Crystals of space group P4/mmm that contain oxygen: mean nearest-neighbour distance and density

This table contains 12 crystals of space group P4/mmm that contain oxygen. Their mean nearest-neighbour distance and density were not taken from experiment but calculated with SevenNet-0 in SevenNet. The column for the mean atomic mass is derived from the chemical formula of each crystal.

| crystal | mean nearest-neighbour distance (Å) | mean atomic mass (u) | density (g/cm³) |
|---|---|---|---|
| Ca2TiSnO6 | 2.13 | 34.3 | 4.513 |
| CaTi2PbO6 | 2.11 | 43.9 | 6.013 |
| La2VCrO6 | 2.12 | 47.7 | 6.430 |
| Rb2Zr2O5 | 2.27 | 48.2 | 4.584 |
| BaCaSn2O6 | 2.22 | 51.1 | 6.037 |
| Sc2SnPbO6 | 2.20 | 51.2 | 6.185 |
| Ba2FeMoO6 | 2.19 | 52.2 | 6.301 |
| TaClO2 | 2.08 | 62.1 | 5.465 |
| Ba2RuPbO6 | 2.23 | 67.9 | 7.373 |
| ZrRuPb2O6 | 2.19 | 70.3 | 8.385 |
| SrPbO2 | 2.61 | 81.7 | 7.522 |
| AgHgO | 2.28 | 108.2 | 9.796 |

The density ranges from 4.513 g/cm³ for Ca2TiSnO6 to 9.796 g/cm³ for AgHgO. In general, a higher density goes with a higher mean atomic mass in this table, although the relation does not hold for every pair.

One deviation is found for La2VCrO6 and TaClO2. The density is 6.430 g/cm³ for La2VCrO6 and 5.465 g/cm³ for TaClO2, while the mean atomic mass is 47.7 u and 62.1 u, so the mean atomic mass of La2VCrO6 is lower despite its higher density. The lower density of TaClO2 compared with La2VCrO6 is explained by its volume per atom, 18.9 Å³ against 12.3 Å³, which outweighs its heavier atoms. A mean density of 5.521 g/cm³ is obtained for the 3 crystals that contain calcium, compared with 6.893 g/cm³ for the others.

Calculations like these leave open whether all of the crystals can be made, and some of them exist only on paper.